The density of states near the Fermi level and mean nearest-neighbour distance in the following table are calculated values. They were obtained with r2SCAN in the unnamed plane-wave code for 10 crystals that contain zirconium. The mean atomic mass follows from the formula of each crystal, so it is not a calculated result.

```
crystal    structure  mean atomic mass (u)  DOS within 0.2 eV of the Fermi level (states/eV per atom)  mean nearest-neighbour distance (Å)
ZrTi3NbN5       I4mm                  39.8                                                        0.4                               2.1126
ZrTiNbN3        Imm2                  45.7                                                        0.4                               2.1732
ZrNb3N4         Pmm2                  53.2                                                        0.4                               2.2099
Ba2ZrNbO6     P4/mmm                  55.5                                                        0.2                               2.2316
ZrHfMo2N4       P2/m                  64.7                                                        0.3                               2.2154
Zr2GaC      P6_3/mmc                  66.0                                                        0.3                               2.4711
ZrRuSi         P-62m                  73.5                                                        0.4                               2.5779
Zr2TiZn       P4/mmm                  73.9                                                        1.1                               2.9415
Zr2W3N5        P-6m2                  80.4                                                        0.3                               2.1911
Zr5Se4          I4/m                  85.8                                                        0.6                               2.7749
```

With 2.9415 Å, the mean nearest-neighbour distance of Zr2TiZn is the largest in this table. The mean nearest-neighbour distance of ZrTi3NbN5, 2.1126 Å, is the smallest. If you compare the mean atomic mass and the mean nearest-neighbour distance column, you will see that a higher mean atomic mass mostly goes with a larger mean nearest-neighbour distance. Zr2W3N5 and Ba2ZrNbO6 go against this tendency. The mean atomic mass is 80.4 u for Zr2W3N5 and 55.5 u for Ba2ZrNbO6, so it is higher for Zr2W3N5, but the mean nearest-neighbour distance of Zr2W3N5 is smaller: 2.1911 Å compared with 2.2316 Å.